# Results for crystals of space group P2/c that contain germanium: lattice parameter c, density and volume per atom

The table lists the lattice parameter c, density and volume per atom of 8 crystals of space group P2/c that contain germanium. All values were calculated with MACE-MPA-0 in MACE.

\begin{tabular}{lrrr}
\hline
crystal & c (Å) & density (g/cm³) & volume per atom (Å³) \\
\hline
TiMoGe4 & 6.16 & 7.621 & 15.77 \\
Hf2SiGeO8 & 5.64 & 7.090 & 11.43 \\
GeSnO4 & 5.04 & 6.497 & 10.88 \\
NbGeO4 & 4.98 & 5.767 & 11.01 \\
TiSiGe & 5.03 & 5.459 & 15.07 \\
SiGeO4 & 4.67 & 5.248 & 8.69 \\
ZrGe3O8 & 5.56 & 5.092 & 11.88 \\
ZrGeO4 & 5.73 & 4.930 & 12.79 \\
\hline
\end{tabular}

TiMoGe4 has the largest lattice parameter c of the table, 6.16 Å. SiGeO4 has the smallest, 4.67 Å. The volume per atom and the lattice parameter c tend to rise together. This holds for most, though not necessarily all, entries. An exception appears with TiSiGe and Hf2SiGeO8. With 15.07 Å³, TiSiGe has the larger volume per atom, while Hf2SiGeO8 has 11.43 Å³. The lattice parameter c of TiSiGe, 5.03 Å, is smaller than the 5.64 Å of Hf2SiGeO8.